Calculations with PBE, run in the unnamed code, gave the density of states near the Fermi level, net spin moment per atom and degree of spin polarisation near the Fermi level of 18 crystals that contain palladium, which are listed in the table. Unlike the other columns, the mean atomic mass did not come from the calculations. It followed directly from the formula.

| crystal | DOS within 0.2 eV of the Fermi level (states/eV per atom) | net moment per atom (μB) | degree of spin polarisation (%) | mean atomic mass (u) |
|---|---|---|---|---|
| Mn2Pd (P-3m1) | 1.0 | 2.488 | 8 | 72.10 |
| Fe3CoCuPd (Amm2) | 0.7 | 1.666 | 57 | 66.07 |
| FePd (P4/mmm) | 0.7 | 1.649 | 59 | 81.13 |
| Co9Pd (Amm2) | 0.9 | 1.521 | 65 | 63.68 |
| Co2Pd (P-3m1) | 0.9 | 1.267 | 62 | 74.76 |
| CoPd (CsCl type) | 1.6 | 1.129 | 88 | 82.68 |
| CoPd (C2/m) | 1.2 | 1.105 | 78 | 82.68 |
| CoPd (P3m1) | 1.0 | 1.090 | 70 | 82.68 |
| TiCo2Pd (P4mm) | 1.1 | 0.876 | 24 | 68.04 |
| FeNi3Pd3Pt (P-4m2) | 1.1 | 0.766 | 58 | 93.28 |
| CoNi6Pd (P4/mmm) | 1.4 | 0.764 | 74 | 64.69 |
| Ni5Pd2 (Immm) | 1.6 | 0.588 | 80 | 72.33 |
| Ni3Pd (P4/mmm) | 1.7 | 0.574 | 78 | 70.62 |
| Ni2Pd2Rh3 (R3m) | 1.7 | 0.271 | 33 | 91.28 |
| FeNiPd2O4 (C2/m) | 0.7 | 0.245 | 24 | 48.92 |
| FePdB2 (I-4m2) | 0.6 | 0.214 | 64 | 45.97 |
| NiAgAuPd (Cm) | 1.0 | 0.126 | 60 | 117.49 |
| CoNiPd2O4 (C2/m) | 0.4 | 0.124 | 45 | 49.31 |

Comparing the mean atomic mass with the net spin moment per atom gave no clear pattern for the crystals in the table.

It should be kept in mind that calculations of this kind do not establish that every crystal here can be made. Some are known only on paper.